## Calculated Young's modulus, bulk modulus and Poisson's ratio of crystals of space group C2

Calculations with MACE-MPA-0+D3(BJ) in MACE gave the Young's modulus, bulk modulus and Poisson's ratio of 9 crystals of space group C2, which are collected in this table. The mean atomic mass was taken from the formula and was not calculated.

```json
[
  {"crystal": "YScN2", "mean atomic mass (u)": 40.47, "Young's modulus (GPa)": 356.2, "bulk modulus (GPa)": 195, "Poisson's ratio": 0.195},
  {"crystal": "SiGe3C2O4", "mean atomic mass (u)": 33.40, "Young's modulus (GPa)": 110.9, "bulk modulus (GPa)": 83, "Poisson's ratio": 0.277},
  {"crystal": "Hg3TeS2", "mean atomic mass (u)": 132.25, "Young's modulus (GPa)": 31.4, "bulk modulus (GPa)": 24, "Poisson's ratio": 0.280},
  {"crystal": "AlGa5Sb4As2", "mean atomic mass (u)": 84.37, "Young's modulus (GPa)": 72.1, "bulk modulus (GPa)": 57, "Poisson's ratio": 0.291},
  {"crystal": "Pb2CO6", "mean atomic mass (u)": 58.04, "Young's modulus (GPa)": 69.6, "bulk modulus (GPa)": 76, "Poisson's ratio": 0.347},
  {"crystal": "Y2ScCu2AgO6", "mean atomic mass (u)": 46.14, "Young's modulus (GPa)": 90.9, "bulk modulus (GPa)": 113, "Poisson's ratio": 0.366},
  {"crystal": "Na2Al2SeS3", "mean atomic mass (u)": 34.39, "Young's modulus (GPa)": 29.1, "bulk modulus (GPa)": 37, "Poisson's ratio": 0.369},
  {"crystal": "Zr3Hf3Ge2O16", "mean atomic mass (u)": 50.43, "Young's modulus (GPa)": 164.2, "bulk modulus (GPa)": 213, "Poisson's ratio": 0.372},
  {"crystal": "Zr3Hf3Si2O16", "mean atomic mass (u)": 46.72, "Young's modulus (GPa)": 108.4, "bulk modulus (GPa)": 219, "Poisson's ratio": 0.417}
]
```

The Young's modulus ranged from 29.1 GPa for Na2Al2SeS3 to 356.2 GPa for YScN2. The Young's modulus tended to follow the bulk modulus. Crystals whose bulk modulus was higher generally showed a higher Young's modulus. Zr3Hf3Si2O16 and YScN2 went against this. With a bulk modulus of 219 GPa, Zr3Hf3Si2O16 exceeded YScN2, at 195 GPa, yet the Young's modulus of Zr3Hf3Si2O16 was 108.4 GPa and thus lower than the 356.2 GPa of YScN2.